The following 16 crystals that contain oxygen are listed with their maximum zone-centre phonon frequency without LO shift, density and band gap, as calculated in VASP with PBE.

<table>
<tr><th>crystal</th><th>structure</th><th>max. phonon at Γ, no LO shift (cm⁻¹)</th><th>density (g/cm³)</th><th>band gap (eV)</th></tr>
<tr><td>CO2</td><td>P6_322</td><td>1307.27</td><td>2.7</td><td>5.5</td></tr>
<tr><td>HfSiO4</td><td>P2_1/m</td><td>996.36</td><td>6.8</td><td>4.7</td></tr>
<tr><td>Li2HfWO6</td><td>C2</td><td>763.79</td><td>6.2</td><td>3.5</td></tr>
<tr><td>RbLaHf2O6</td><td>P4/mmm</td><td>748.01</td><td>7.9</td><td>3.4</td></tr>
<tr><td>SrO2</td><td>I4/mmm</td><td>890.83</td><td>4.6</td><td>2.9</td></tr>
<tr><td>NaHO</td><td>P2_1/m</td><td>3714.37</td><td>2.0</td><td>2.9</td></tr>
<tr><td>Li2TaAsO6</td><td>R-3</td><td>839.17</td><td>6.1</td><td>2.6</td></tr>
<tr><td>Zr2HfTiO8</td><td>Cmmm</td><td>764.55</td><td>6.0</td><td>2.5</td></tr>
<tr><td>Ge2SnO6</td><td>C222</td><td>968.76</td><td>3.5</td><td>2.4</td></tr>
<tr><td>Na2TaNbO6</td><td>Pmm2</td><td>852.46</td><td>5.4</td><td>2.0</td></tr>
<tr><td>ZrHfSn2O6</td><td>P4/mmm</td><td>743.67</td><td>7.0</td><td>1.8</td></tr>
<tr><td>YGaPbO4</td><td>I4mm</td><td>608.56</td><td>7.4</td><td>1.6</td></tr>
<tr><td>Mg2Zn3O5</td><td>Cm</td><td>562.15</td><td>4.4</td><td>1.5</td></tr>
<tr><td>Ca4BiAsO</td><td>I4mm</td><td>341.65</td><td>4.3</td><td>1.1</td></tr>
<tr><td>CuRhO2</td><td>R-3m</td><td>654.63</td><td>6.8</td><td>0.7</td></tr>
<tr><td>Rb3K3Au2O2</td><td>P-4m2</td><td>274.03</td><td>4.0</td><td>0.2</td></tr>
</table>

The highest maximum zone-centre phonon frequency without LO shift belongs to NaHO, at 3714.37 cm⁻¹. The lowest belongs to Rb3K3Au2O2, at 274.03 cm⁻¹. In most cases, the larger the band gap, the higher the maximum zone-centre phonon frequency without LO shift. The tendency does not hold for Li2HfWO6 and Ge2SnO6. Although the band gap of Li2HfWO6 (3.5 eV) is larger than that of Ge2SnO6 (2.4 eV), its maximum zone-centre phonon frequency without LO shift (763.79 cm⁻¹) is lower than that of Ge2SnO6 (968.76 cm⁻¹).